Calculated volume per atom and density of crystals of three elements

I calculated the volume per atom and density of 11 crystals of three elements with PBE in VASP and list the results in the table below. The mean atomic mass in the table is not a result of the calculations but follows directly from each formula.

```
crystal   structure  volume per atom (Å³)  density (g/cm³)  mean atomic mass (u)
Li3Al3Mo       P3m1                  16.5             2.84                    28
Al4B3Sb       P-62m                  22.7             2.40                    33
Be3CdO4       P-6m2                   8.6             4.94                    25
Rb2ZrH4        R-3m                  21.4             2.96                    38
PrW2I2       P4/mmm                  26.4             9.58                   152
SrPrI        P4/nmm                  48.9             4.02                   118
Al3BN2       I4/mmm                  15.4             2.15                    20
CaCr3Bi       Pm-3m                  30.2             4.45                    81
Zr2PbH6       Fm-3m                  13.6             5.38                    44
Ca7CuF16      Fm-3m                  13.6             3.30                    27
VAl3F          Immm                  15.3             3.27                    30
```

I observe a tendency for the mean atomic mass to increase along with the volume per atom, with some exceptions. An exception is found for Li3Al3Mo and Zr2PbH6: the volume per atom of Li3Al3Mo is larger (16.5 Å³ against 13.6 Å³), yet its mean atomic mass is lower (28 u against 44 u). Of all entries, SrPrI has the largest volume per atom (48.9 Å³) and Be3CdO4 the smallest (8.6 Å³).

PBE usually gives volumes slightly larger than measured, and hence densities slightly too low.